We computed the Fermi velocity and maximum atomic spin moment of 6 crystals that contain nickel with r2SCAN in VASP 6.6.1. The values are listed below. We did not relax the structures again. They had already been relaxed with LDA. Unlike the other columns, the mean atomic mass does not come from the calculations but simply from the formula.

| crystal | structure | mean atomic mass (u) | mean Fermi velocity (×10⁵ m/s) | max. spin moment of an atom (μB) |
|---|---|---|---|---|
| FeCoNiPt | P4mm | 92.1 | 3.903 | 2.95 |
| Fe2CoNi | P4/mmm | 57.3 | 3.060 | 2.93 |
| CoNiCuPt | Pmmm | 94.1 | 4.849 | 2.12 |
| FeNiB2 | Amm2 | 34.0 | 4.643 | 1.42 |
| NiPd | R-3m | 82.6 | 4.712 | 0.95 |
| NiPt | R-3m | 126.9 | 5.460 | 0.92 |

Of all entries, FeCoNiPt shows the largest maximum atomic spin moment, at 2.95 μB, while NiPt shows the smallest maximum atomic spin moment, at 0.92 μB. Looking down the table, one sees that the Fermi velocity mostly runs opposite to the maximum atomic spin moment: crystals with a larger maximum atomic spin moment usually have a lower Fermi velocity. A comparison of FeCoNiPt with Fe2CoNi runs against this tendency: FeCoNiPt has a larger maximum atomic spin moment (2.95 μB against 2.93 μB), and yet its Fermi velocity, 3.903 ×10⁵ m/s, is higher than the 3.060 ×10⁵ m/s of Fe2CoNi. For the 3 crystals that contain cobalt, the mean maximum atomic spin moment comes to 2.67 μB. The other crystals give a mean of 1.10 μB.